## On the mean nearest-neighbour distance and surface energy of films that contain tin

Calculations with SevenNet-l3i5 in SevenNet provide the mean nearest-neighbour distance and surface energy of the 14 films that contain tin gathered in the table below.

| crystal | crystal structure | film | mean nearest-neighbour distance (Å) | surface energy (J/m²) |
|---|---|---|---|---|
| Cu2AuSn(100) | Ama2 | 6.7 Å | 2.6045 | 0.72 |
| LiAuSn(11-20) | P6_3/mmc | 7.1 Å | 2.7777 | 0.46 |
| GeSnO4(100) | P-42_1m | 6.9 Å | 1.9106 | 0.85 |
| HfSnS4(110) | I4_1/a | 4.4 Å | 2.4322 | 0.20 |
| Cu3Sn(0001) | P6_3/mmc | 6.4 Å | 2.6323 | 0.88 |
| SnPb2S3(110) | I4/mmm | 6.0 Å | 2.6516 | 0.07 |
| Cd2SnO4(010) | Pbam | 14.9 Å | 2.1404 | 0.79 |
| Si2GeSnC2(100) | Imm2 | 6.2 Å | 2.0139 | 1.31 |
| SrSnO3(001) | Pnma | 8.7 Å | 2.1396 | 1.11 |
| LaSn3(111) | Cu3Au type | 8.3 Å | 3.1768 | 0.35 |
| Si5SnC6(10-10) | P31m | 4.8 Å | 1.8358 | 2.44 |
| Cu2AuSn3(110) | C2/m | 8.2 Å | 2.6441 | 0.58 |
| NiPtSn2(010) | Pnnm | 7.1 Å | 2.6171 | 0.75 |
| Ni3Sn(0001) | P6_3/mmc | 6.4 Å | 2.5685 | 1.29 |

The mean nearest-neighbour distances range from 1.8358 Å for Si5SnC6(10-10) up to 3.1768 Å for LaSn3(111). The mean nearest-neighbour distance broadly moves against the surface energy, so that crystals whose surface energy is higher tend to have a mean nearest-neighbour distance that is smaller. The tendency does not hold everywhere. Compared with HfSnS4(110), Cu3Sn(0001) has the higher surface energy (0.88 J/m² against 0.20 J/m²) but a mean nearest-neighbour distance that is larger, 2.6323 Å against 2.4322 Å. The comparison of Ni3Sn(0001) with GeSnO4(100) also runs against the trend. With a surface energy of 1.29 J/m², Ni3Sn(0001) exceeds the 0.85 J/m² of GeSnO4(100) and thus has the higher surface energy, but its mean nearest-neighbour distance (2.5685 Å) is larger than the value of 1.9106 Å obtained for GeSnO4(100). Si2GeSnC2(100) and Ni3Sn(0001) have nearly the same surface energy, 1.31 J/m² and 1.29 J/m², but their mean nearest-neighbour distances differ clearly, at 2.0139 Å and 2.5685 Å.